### On the transverse speed of sound, shear modulus, volume per atom and maximum zone-centre phonon frequency without LO shift of crystals of space group C2/m that contain molybdenum

The following table holds the transverse speed of sound, shear modulus, volume per atom and maximum zone-centre phonon frequency without LO shift of 12 crystals of space group C2/m that contain molybdenum. Each value was obtained from an EAM calculation in LAMMPS.

```
crystal	transverse speed of sound (km/s)	shear modulus (GPa)	volume per atom (Å³)	max. phonon at Γ, no LO shift (cm⁻¹)
W3Mo4	3.1	137.05	15.83	270
WMo3	3.3	131.85	15.76	280
W5Mo2	3.0	147.31	15.88	260
TaW2Mo2	2.8	122.84	16.17	237
TaMo7	3.2	117.16	15.85	282
W2Mo5	3.2	132.97	15.77	269
Ag3Mo5	2.7	71.57	16.73	241
Ti2Mo5	3.4	96.28	16.08	308
Ta2W2Mo3	2.8	113.73	16.30	244
W6Mo	2.9	153.97	15.86	255
Ta2WMo2	2.6	103.69	16.51	241
TiMo6	3.4	108.25	15.88	299
```

Of all crystals in the table, W6Mo has the highest shear modulus, at 153.97 GPa. The lowest shear modulus belongs to Ag3Mo5, at 71.57 GPa. Crystals with a larger volume per atom tend to have a lower shear modulus. The tendency does not hold for W6Mo and WMo3. Although the volume per atom is larger for W6Mo, at 15.86 Å³ compared with 15.76 Å³, its shear modulus of 153.97 GPa is higher than the 131.85 GPa of WMo3. The volume per atom hardly separates W6Mo (15.86 Å³) from TiMo6 (15.88 Å³). The shear modulus does, with 153.97 GPa against 108.25 GPa.